**On the density, lattice parameter c and mean nearest-neighbour distance of crystals of space group P6_3/mmc that contain carbon**

In the table that follows, 6 crystals of space group P6_3/mmc that contain carbon are listed together with their density, lattice parameter c and mean nearest-neighbour distance, as calculated with HSEsol in the unnamed code. The mean atomic mass is included for comparison. It is obtained from the formula rather than from the calculations.

```
crystal  density (g/cm³)  mean atomic mass (u)  c (Å)  mean nearest-neighbour distance (Å)
Sc2GaC               4.2                 42.91  14.61                                2.456
Zr2GaC               6.6                 66.05  14.11                                2.448
Hf2GaC              11.4                109.68  13.92                                2.419
GaMo2C               8.9                 68.41  13.06                                2.249
Ti3SiC2              4.7                 32.62  17.52                                2.180
V2GaC                6.7                 45.90  12.62                                2.151
```

The largest lattice parameter c in the table is found for Ti3SiC2 (17.52 Å), and the smallest lattice parameter c for V2GaC (12.62 Å). The density and the lattice parameter c are broadly related in the opposite sense, a higher density usually going with a smaller lattice parameter c. Comparison of Hf2GaC with V2GaC shows a departure from this pattern. The density of Hf2GaC is higher (11.4 g/cm³ compared with 6.7 g/cm³), whereas its lattice parameter c is larger (13.92 Å compared with 12.62 Å).